Shear modulus, bulk modulus and density of crystals that contain boron

The table lists the shear modulus, bulk modulus and density of 16 crystals that contain boron, calculated with PET-OMat-S in UPET 0.3.1.

| crystal | shear modulus (GPa) | bulk modulus (GPa) | density (g/cm³) |
|---|---|---|---|
| CaMgB8 (Pmn2_1) | 120.90 | 149.3 | 2.653 |
| Li2InBS4 (I-4) | 19.74 | 47.7 | 2.910 |
| InB5P6 (Cm) | 85.44 | 121.7 | 3.559 |
| AlB3As2P2 (Cm) | 81.16 | 114.1 | 3.767 |
| CrAlB3 (Cm) | 142.26 | 212.3 | 4.055 |
| ScGe3B3 (R3m) | 20.59 | 87.0 | 4.144 |
| InBP2 (P3m1) | 43.69 | 80.1 | 4.298 |
| MnCuB8 (C2/m) | 125.41 | 216.8 | 4.360 |
| Al2InBAs4 (P3m1) | 33.48 | 67.2 | 4.412 |
| YB2 (P6/mmm) | 147.29 | 149.7 | 5.060 |
| CoNi2B3 (Amm2) | 115.13 | 270.3 | 7.267 |
| Hf2Nb4B3C2 (C2) | 139.10 | 197.8 | 8.828 |
| Fe2NiPtB4 (Pm) | 100.14 | 246.9 | 9.762 |
| Fe2CoPtB4 (Pm) | 106.46 | 263.1 | 9.835 |
| FePtB2 (Amm2) | 72.79 | 231.9 | 11.974 |
| Ta3VB4 (Pm) | 210.15 | 276.9 | 12.156 |

The highest and lowest values of the density are those of Ta3VB4 (12.156 g/cm³) and CaMgB8 (2.653 g/cm³). Where the bulk modulus is higher, the density is mostly higher too.

CaMgB8 and Al2InBAs4 are one exception. CaMgB8 has the higher bulk modulus of the two, 149.3 GPa compared with 67.2 GPa, while its density, 2.653 g/cm³, is lower than that of Al2InBAs4, 4.412 g/cm³. Among the crystals, the 3 that contain iron average 10.524 g/cm³ in density, against 5.190 g/cm³ for the remainder.